Defect formation energy and outward shift of the neighbours of point defects in crystals that contain palladium

Listed are 15 point defects in crystals that contain palladium with their defect formation energy and outward shift of the neighbours, as calculated with SevenNet-l3i5 in SevenNet 0.13.0.

| crystal | crystal structure | defect | defect formation energy (eV) | mean outward shift of neighbours (Å) |
|---|---|---|---|---|
| PdRuSi4 | R-3m | Ru vacancy, cell of 23 atoms | 1.79 | -0.186 |
| LiGa2Pd | Heusler | Li vacancy, cell of 31 atoms | 0.25 | -0.184 |
| CaPd2 | cubic Laves | Ca vacancy, cell of 23 atoms | 0.09 | -0.072 |
| FeNiPd2 | P2/m | Ni-on-Pd antisite (next to 4 Fe, 2 Ni and 6 Pd), cell of 32 atoms | 0.00 | -0.053 |
| AuPd | R-3m | Au vacancy, +0.8% biaxial strain in the (0001) plane, cell of 31 atoms | 0.74 | -0.049 |
| Li3Al2Pd3 | Pmm2 | Al vacancy (site 1 of 2), cell of 31 atoms | 1.56 | -0.033 |
| LaGa3Pd2 | P6/mmm | La vacancy, cell of 35 atoms | 3.33 | -0.032 |
| HfPd2 | I4/mmm | Pd vacancy, +2.4% biaxial strain in the (001) plane, cell of 26 atoms | 1.85 | -0.013 |
| PdPtSi2 | Pmn2_1 | Si vacancy (site 2 of 2), cell of 31 atoms | 0.71 | -0.001 |
| Ti2ZnPd | P4/mmm | Pd-on-Zn antisite, +2% biaxial strain in the (001) plane, cell of 32 atoms | -0.58 | 0.009 |
| NiPdSi2 | Pmn2_1 | Pd-on-Ni antisite, cell of 32 atoms | -0.06 | 0.073 |
| Ga7Pd3 | Im-3m | Ga-on-Pd antisite, cell of 40 atoms | -0.03 | 0.077 |
| CaPd3O4 | Pm-3n | Ca vacancy, cell of 31 atoms | 6.16 | 0.114 |
| CoNiPdSi6 | P3m1 | Pd-on-Ni antisite, cell of 36 atoms | 0.67 | 0.129 |
| LaPd2Ge2 | I4/mmm | La-on-Pd antisite, cell of 25 atoms | 1.60 | 0.329 |

There is no evident relation between the defect formation energy and the outward shift of the neighbours among the crystals listed. The outward shift of the neighbours ranges from -0.186 Å for the Ru vacancy in PdRuSi4 to 0.329 Å for the La-on-Pd antisite in LaPd2Ge2.